**Films that contain selenium, computed surface energy and minimum direct gap**

Calculations with PBE in Quantum ESPRESSO gave surface energy and minimum direct gap for 9 films that contain selenium. The results are listed below.

| crystal | crystal structure | film | surface energy (J/m²) | minimum direct gap (eV) |
|---|---|---|---|---|
| Pb2TeSe(11-20) | R-3m | 4.5 Å | 0.172 | 1.392 |
| Cd4Te3Se(11-20) | R3m | 9.2 Å | 0.190 | 1.308 |
| CdPbSeS(11-20) | R3m | 8.3 Å | 0.222 | 1.809 |
| Pb6Se5S(010) | C2/m | 13.1 Å | 0.272 | 0.945 |
| MgCdSe2(11-20) | P3m1 | 4.3 Å | 0.278 | 2.579 |
| CdSn2Te2Se(010) | P2_1/m | 6.6 Å | 0.289 | 0.535 |
| InCuSeS(010) | Cc | 12.1 Å | 0.337 | 0.479 |
| Ca3Se2S(11-20) | P-6m2 | 4.1 Å | 0.543 | 2.564 |
| Y2SeO2(11-20) | P-3m1 | 3.8 Å | 0.878 | 2.357 |

Y2SeO2(11-20) has the highest surface energy in the table, 0.878 J/m². The lowest surface energy belongs to Pb2TeSe(11-20), with 0.172 J/m². Sorting by minimum direct gap gives no clear order in the surface energy. For the 3 crystals that contain tellurium, the surface energy averages 0.217 J/m². For the remaining crystals it averages 0.422 J/m².